Below you will find 15 crystals that contain silicon. Their minimum direct gaps were calculated with r2SCAN+rVV10, and VASP was the program used. Before these calculations, the crystal structures had been relaxed with PBE. Only the mean atomic mass is not calculated here. It is simply derived from the formula of each crystal.

\begin{tabular}{lrr}
\hline
crystal & mean atomic mass (u) & minimum direct gap (eV) \\
\hline
CdCu2SiTe4 (I-42m) & 97.2 & 0.600 \\
SiGe4 (C2/m) & 63.7 & 0.650 \\
Si7PbC8 (P3m1) & 31.2 & 0.842 \\
Cd2SiSnN4 (Pc) & 53.5 & 0.908 \\
Zr5SiN8 (F-43m) & 42.6 & 1.272 \\
Si5PbN8 (R-3m) & 32.8 & 1.398 \\
Si3Pb2C5 (C2) & 55.9 & 2.292 \\
Hf2SiGeO8 (Cmm2) & 48.8 & 3.171 \\
SnSiO4 (Cc) & 35.1 & 3.476 \\
SiC (P6\_3mc) & 20.0 & 3.740 \\
Si3SnO8 (C2/m) & 27.6 & 3.792 \\
TiSiO4 (Fmmm) & 23.3 & 3.859 \\
TiSiO4 (C222\_1) & 23.3 & 4.238 \\
ZnSiO3 (R-3) & 28.3 & 4.464 \\
TiSi2O6 (C222) & 22.2 & 4.636 \\
\hline
\end{tabular}

Among these crystals, TiSi2O6 has the largest minimum direct gap (4.636 eV). The smallest value, 0.600 eV, is found for CdCu2SiTe4. One trend stands out: when the minimum direct gap is larger, the mean atomic mass is in most cases lower. Exceptions do occur, such as Si3Pb2C5 compared with Si7PbC8. With 2.292 eV against 0.842 eV, Si3Pb2C5 has the larger minimum direct gap, but its mean atomic mass (55.9 u) is higher than that of Si7PbC8 (31.2 u). A second exception appears when we compare ZnSiO3 with SiC. Of the two, ZnSiO3 has the larger minimum direct gap (4.464 eV against 3.740 eV), yet its mean atomic mass is higher than that of SiC (28.3 u against 20.0 u). On average, the minimum direct gap is 3.948 eV for the 7 crystals that contain oxygen and 1.463 eV for the remaining ones.